# Results for crystals of space group Imm2: Poisson's ratio, Young's modulus and formation energy

For 17 crystals of space group Imm2, the Poisson's ratio, Young's modulus and formation energy were calculated with PET-OMAD-S in UPET. The results are given below.

| crystal | Poisson's ratio | Young's modulus (GPa) | formation energy (eV/atom) |
|---|---|---|---|
| GeSn2Pb2 | 0.33 | 38 | 0.17 |
| Si3GeC2 | 0.22 | 259 | 0.07 |
| NbW2Mo | 0.34 | 247 | −0.04 |
| In2BAsP2 | 0.27 | 106 | −0.07 |
| In5Sb2P3 | 0.30 | 63 | −0.12 |
| AlIn2SbAs2 | 0.29 | 66 | −0.18 |
| ZnCdHgTe3 | 0.34 | 42 | −0.30 |
| W5Si9Ge | 0.19 | 394 | −0.40 |
| HfTaMoC3 | 0.30 | 342 | −0.56 |
| HfMoAs2 | 0.27 | 218 | −0.66 |
| Mg5TeSe4 | 0.37 | 35 | −1.13 |
| Sc3GaInN5 | 0.27 | 277 | −1.22 |
| Ti3MoN2 | 0.28 | 250 | −1.25 |
| TaVN2 | 0.22 | 542 | −1.35 |
| YSc3InN5 | 0.23 | 303 | −1.56 |
| Zr4HfCN4 | 0.25 | 352 | −1.79 |
| ZrHfTiN3 | 0.26 | 355 | −1.93 |

- The largest and smallest values of Young's modulus are found for TaVN2 (542 GPa) and Mg5TeSe4 (35 GPa) respectively.
- There is an inverse tendency: where the Poisson's ratio is higher, the Young's modulus is usually lower.
- Compare HfTaMoC3 and In2BAsP2: the Poisson's ratio is 0.30 for HfTaMoC3 and 0.27 for In2BAsP2, so HfTaMoC3 has the higher Poisson's ratio. Its Young's modulus is nevertheless higher, at 342 GPa against 106 GPa.
- A mean Young's modulus of 346 GPa is found for the 6 crystals that contain nitrogen. The other crystals average 165 GPa.